The table lists the transverse speed of sound and mean nearest-neighbour distance of 8 crystals of space group P-6m2, calculated with r2SCAN in GPAW. Mean atomic mass is taken from the formula, not from the calculations.

```
crystal,transverse speed of sound (km/s),mean nearest-neighbour distance (Å),mean atomic mass (u)
SiC,7.5,1.7691,20.0
Al2AsP,3.2,2.5631,40.0
SiGe,3.9,2.3855,50.4
SrScGeH,2.8,2.4720,51.6
MgZnSe2,2.1,2.5084,61.9
Y4As2S3,2.8,2.7464,66.8
SiSn,3.0,2.4864,73.4
Y4As2Se3,2.2,2.8311,82.5
```

A higher mean atomic mass mostly goes with a lower transverse speed of sound in this table. SiSn has a higher mean atomic mass than MgZnSe2 (73.4 u against 61.9 u). Its transverse speed of sound is nevertheless higher: 3.0 km/s against 2.1 km/s. The 3 crystals that contain silicon have a mean transverse speed of sound of 4.8 km/s, the others one of 2.6 km/s. MgZnSe2 sits at the bottom in transverse speed of sound with 2.1 km/s. SiC sits at the top with 7.5 km/s.